For 14 crystals with the fluorite structure, the table gives lattice parameter a and formation energy as calculated with r2SCAN in VASP. The mean atomic mass is not a result of the calculations but follows directly from the formula.

```
crystal  mean atomic mass (u)  a (Å)  formation energy (eV/atom)
CeO2                    57.37  5.436                      −3.778
ZrO2                    41.07  5.090                      −3.748
TiO2                    26.62  4.801                      −3.095
NbO2                    41.63  4.972                      −2.594
CdF2                    50.14  5.404                      −2.494
ZnF2                    34.46  4.993                      −2.474
HgF2                    79.53  5.562                      −1.609
HfS2                    80.87  6.201                      −1.439
VCl2                    40.61  6.227                      −1.124
BiO2                    80.33  5.458                      −0.954
RuSi2                   52.41  5.636                      −0.221
GePb2                  162.34  7.153                       0.164
TiSi2                   34.68  5.927                       0.179
CoCu2                   62.01  5.525                       0.600
```

GePb2 shows the largest lattice parameter a here (7.153 Å), TiO2 the smallest (4.801 Å). A tendency is clear: where the lattice parameter a is larger, the formation energy is mostly higher too. Compare VCl2 with CoCu2: VCl2 has the larger lattice parameter a, 6.227 Å against 5.525 Å, and still its formation energy (−1.124 eV/atom) is lower than that of CoCu2 (0.600 eV/atom). Comparing CeO2 with NbO2 gives a further exception: the lattice parameter a is larger for CeO2 (5.436 Å) than for NbO2 (4.972 Å), but the formation energy is lower for CeO2 (−3.778 eV/atom) than for NbO2 (−2.594 eV/atom). With a lattice parameter a of 5.436 Å and 5.525 Å, CeO2 and CoCu2 are close, but their formation energy differs clearly, −3.778 eV/atom against 0.600 eV/atom. On average, the lattice parameter a is 5.151 Å for the 5 crystals that contain oxygen and 5.848 Å for the others. Replacing one element by the next heavier member of its group, as in ZnF2 4.993 Å, CdF2 5.404 Å, HgF2 5.562 Å, raises the lattice parameter a at every step.